The table lists 8 crystals of space group P3m1 together with their minimum direct gaps, calculated with G0W0@HSE06 in VASP. The geometries on which these values rest were obtained by relaxation with HSE06. Unlike the other columns, the mean atomic mass is obtained from the formula and not from calculation.

```
crystal  mean atomic mass (u)  minimum direct gap (eV)
InAlSb2                  96.3                    1.352
AlInAs2                  72.9                    1.671
AgGaS2                   60.4                    2.354
AlInP2                   50.9                    2.719
SrGaSiH                  46.6                    1.877
InAlN2                   42.5                    2.546
AlGa2N3                  34.7                    4.381
SiC                      20.0                    4.288
```

A larger minimum direct gap goes, as a rule, with a lower mean atomic mass. Of AgGaS2 and SrGaSiH, it is AgGaS2 that has the larger minimum direct gap (2.354 eV, against 1.877 eV for SrGaSiH). Its mean atomic mass, however, is higher: 60.4 u against 46.6 u. The 4 crystals that contain indium have a mean minimum direct gap of 2.072 eV. For the remaining crystals the mean is 3.225 eV.